### Maximum zone-centre phonon frequency without LO shift, Poisson's ratio, elastic constant C12 and Debye temperature of crystals that contain tungsten

For 8 crystals that contain tungsten, the maximum zone-centre phonon frequency without LO shift, Poisson's ratio, elastic constant C12 and Debye temperature were calculated with PET-OMAD-S using UPET. The values are given below.

```
crystal  structure  max. phonon at Γ, no LO shift (cm⁻¹)  Poisson's ratio  C12 (GPa)  elastic Debye temperature (K)
Nb3W          R-3m                                 213.9            0.403      153.9                            237
TaW          Fd-3m                                 201.8            0.369      192.2                            252
HfTaWN3       P3m1                                 607.7            0.356      226.7                            402
NbW4        I4/mmm                                 231.4            0.325      195.3                            325
TaNbWC3       P3m1                                 689.5            0.311      199.7                            491
LiW2O6       Fm-3m                                 994.4            0.286       62.4                            581
TiWCN          R3m                                 717.8            0.259      171.8                            607
TiWN2        P-6m2                                 624.4            0.221      153.4                            668
```

Debye temperature and Poisson's ratio run roughly against each other: the crystals with a higher Debye temperature mostly have a lower Poisson's ratio. A counterexample is given by HfTaWN3 and NbW4. Although HfTaWN3 has the higher Debye temperature (402 K against 325 K), a higher Poisson's ratio is obtained for it (0.356 against 0.325). Averaged over the 3 crystals that contain nitrogen, the Poisson's ratio comes to 0.279, while the other crystals give a mean of 0.339. The lowest Poisson's ratio is obtained for TiWN2 (0.221) and the highest Poisson's ratio for Nb3W (0.403).